# Point defects in crystals that contain gallium: maximum shift of a host atom and defect formation energy

We ran LDA calculations in CP2K for 11 point defects in crystals that contain gallium. The table shows the resulting maximum shift of a host atom and defect formation energy.

| crystal | crystal structure | defect | max. shift of a host atom (Å) | defect formation energy (eV) |
|---|---|---|---|---|
| Ga2AsP | P-4m2 | P-on-As antisite, cell of 32 atoms | 0.064 | -0.20 |
| GaIn4AsP4 | R3m | As-on-P antisite (site 1 of 4), cell of 30 atoms | 0.074 | 0.09 |
| Ga2SbAs | P-4m2 | Sb-on-As antisite, cell of 32 atoms | 0.131 | 0.35 |
| GaCuSe2 | I-42d | Ga-on-Cu antisite, cell of 32 atoms | 0.124 | 1.59 |
| Al2GaAs3 | P3m1 | As-on-Ga antisite, cell of 24 atoms | 0.166 | 2.04 |
| Al2GaInSe6 | R3 | Se vacancy (site 1 of 2), cell of 29 atoms | 1.233 | 2.14 |
| Ga2SeS | P6_3mc | Se-on-Ga antisite (next to 1 Ga and 3 Se), −1.5% biaxial strain in the (0001) plane, cell of 32 atoms | 1.188 | 2.39 |
| Ga5InAs4P2 | Pm | As vacancy (site 1 of 4), cell of 23 atoms | 0.742 | 2.64 |
| Al2Ga5As6P | R3m | P interstitial, cell of 43 atoms | 0.806 | 3.01 |
| Al3Ga3PN5 | P3m1 | Al interstitial, cell of 37 atoms | 1.055 | 3.30 |
| GaAlAs2 | Cm | As vacancy (site 1 of 4), cell of 35 atoms | 0.430 | 3.55 |

The Se vacancy in Al2GaInSe6 has the largest maximum shift of a host atom here (1.233 Å). The P-on-As antisite in Ga2AsP has the smallest (0.064 Å). Crystals with a larger maximum shift of a host atom mostly have a higher defect formation energy as well. Compare the Se vacancy in Al2GaInSe6 (maximum shift of a host atom 1.233 Å, defect formation energy 2.14 eV) with the As vacancy in GaAlAs2 (maximum shift of a host atom 0.430 Å, defect formation energy 3.55 eV). Here the crystal with the larger maximum shift of a host atom has the lower defect formation energy. Averaged over the 7 crystals that contain arsenic, the maximum shift of a host atom is 0.345 Å. For the rest it is 0.900 Å.

The defects are neutral. Their energies are for atoms exchanged with the pure elements.